# Crystals that contain europium: net spin moment per atom, Fermi velocity and density

Calculations with PBEsol, run in VASP, provide the net spin moment per atom, Fermi velocity and density of the 14 crystals that contain europium in the table below. We take the mean atomic mass from the chemical formula. No calculation is needed for it.

```
crystal  structure  net moment per atom (μB)  mean Fermi velocity (×10⁵ m/s)  density (g/cm³)  mean atomic mass (u)
EuAu3        Fm-3m                     1.683                             2.4           15.159                 185.7
Eu2AuGe    Heusler                     3.353                             0.8            9.847                 143.4
EuTe     rock salt                     3.483                             1.6            7.178                 139.8
EuSnSb2       P3m1                     1.702                             1.3            5.255                 128.5
EuGeSb2       P3m1                     1.919                             2.5            6.001                 117.0
Eu2TeS        R-3m                     3.479                             1.5            6.976                 115.9
EuSiSb2       P3m1                     1.949                             2.7            5.680                 105.9
EuGa2       P6/mmm                     2.346                             2.6            7.459                  97.1
CaEu        P4/mmm                     3.775                             2.2            4.053                  96.0
SrEuNF         R3m                     1.744                             1.1            6.465                  68.1
EuF2      fluorite                     2.332                             0.8            6.635                  63.3
EuGeN2        P3m1                     1.676                             0.9            6.830                  63.2
EuSiN2        P3m1                     1.736                             1.4            6.417                  52.0
EuSiCO        P3m1                     1.540                             1.5            5.452                  52.0
```

The Fermi velocity does not follow the mean atomic mass in any clear way here. The 3 crystals that contain nitrogen have a mean Fermi velocity of 1.1 ×10⁵ m/s, the others a mean of 1.8 ×10⁵ m/s. When one element moves down its group and the rest stays the same, the Fermi velocity decreases each time: EuSiSb2 2.7 ×10⁵ m/s, EuGeSb2 2.5 ×10⁵ m/s, EuSnSb2 1.3 ×10⁵ m/s.